# Crystals of space group P-1: band gap and volume per atom

For 12 crystals of space group P-1, the band gap and volume per atom listed here were obtained from calculations with PBE, carried out in VASP.

```
crystal        band gap (eV)  volume per atom (Å³)
CuWS4                  0.000                19.436
Mn4Al11                0.000                14.039
Pb5SeS4                0.482                27.713
BiSbAs2O10             1.086                14.841
RbSb2S4                1.351                29.868
Na2NiH4Se2O10          1.463                11.192
ZrHfTi2O8              2.121                11.756
Bi3SbO7                2.188                15.457
Li8WSnO8               2.299                11.053
Nb4AgBiO12             2.333                17.952
Rb3Ag2AuC6N6           3.264                27.490
Ca3CdC4O12             3.914                12.788
```

For the crystals listed, knowledge of the band gap gives little indication of the volume per atom. Averaged over the 3 crystals that contain sulfur, the band gap amounts to 0.611 eV. For the others, the average is 2.074 eV.

It is common for PBE to give band gaps smaller than measured ones. The present calculations say nothing about whether each of these crystals can be made, and a number of them remain hypothetical.